VASP calculations with LDA give the ionisation energy and electron affinity listed here for 9 films that contain magnesium. Atomic positions and cells were first relaxed with r2SCAN.

```
crystal,crystal structure,film,ionisation energy (eV),electron affinity (eV)
MgBi2O6(100),P4_2/mnm,7.3 Å,8.1,7.3
MgZn2N2(11-20),P-3m1,8.3 Å,5.1,5.0
MgCdSe2(11-20),R-3m,3.9 Å,5.6,4.4
MgBe2As2(11-20),P-3m1,15.1 Å,4.6,4.1
Mg2Si(311),antifluorite,22.9 Å,3.9,3.8
MgZnTe2(11-20),R3m,6.6 Å,5.7,3.8
MgCdTe2(11-20),P3m1,4.6 Å,6.0,3.5
BaMgC2O6(11-20),R-3m,7.5 Å,6.7,3.0
MgSiN2(11-20),R-3m,8.5 Å,5.0,2.5
```

The highest ionisation energy belongs to MgBi2O6(100) (8.1 eV), the lowest to Mg2Si(311) (3.9 eV). Here the electron affinity says little about the ionisation energy.